The longitudinal speed of sound, estimated Vickers hardness and bulk modulus of 15 crystals that contain phosphorus were calculated with PET-OMat-S+D3(BJ), using UPET, and are collected in the table. The mean atomic mass requires no calculation, since it is fixed by the chemical formula.

```
crystal            longitudinal speed of sound (km/s)  estimated Vickers hardness (GPa)  mean atomic mass (u)  bulk modulus (GPa)
Al4As3P (R3m)                                     6.2                               6.2                  45.5                76.2
Al2GaSbP2 (P3m1)                                  5.5                               4.9                  51.2                68.1
In3AsP2 (Pmm2)                                    4.4                               4.3                  80.2                60.7
In2AsP (Cm)                                       4.3                               4.2                  83.9                58.9
BP (zinc blende)                                 11.0                              23.5                  20.9               160.5
Ga2In2Sb2AsP (Pm)                                 4.0                               3.8                  89.8                52.5
AlGaSbP (Pmm2)                                    5.2                               5.5                  62.4                64.7
Al3As2P (P6_3mc)                                  6.3                               6.3                  43.6                77.8
Ga2AsP (P3m1)                                     5.2                               6.5                  61.3                72.7
In5As3P2 (C2)                                     4.3                               4.2                  86.1                57.3
InBSbP (P3m1)                                     4.9                               6.2                  69.6                71.4
Ga4InAsP4 (I-4)                                   5.4                               6.4                  59.3                75.0
AlIn4AsP4 (Cm)                                    4.9                               4.9                  68.5                66.0
AlGa2In3P6 (P3m1)                                 5.4                               5.6                  58.1                71.8
Ga2B3PN4 (Imm2)                                   9.6                              24.2                  25.9               222.9
```

For the majority of entries, a higher bulk modulus is accompanied by a higher estimated Vickers hardness. Comparing Al4As3P with Ga2AsP gives a counterexample. The bulk modulus of Al4As3P (76.2 GPa) exceeds that of Ga2AsP (72.7 GPa), while the estimated Vickers hardness of Al4As3P (6.2 GPa) is lower than that of Ga2AsP (6.5 GPa). With 222.9 GPa, Ga2B3PN4 shows the highest bulk modulus of the crystals listed, whereas Ga2In2Sb2AsP shows the lowest bulk modulus, 52.5 GPa.

It should be kept in mind that such calculations do not show whether every crystal listed can be made. Some have so far been described only on paper.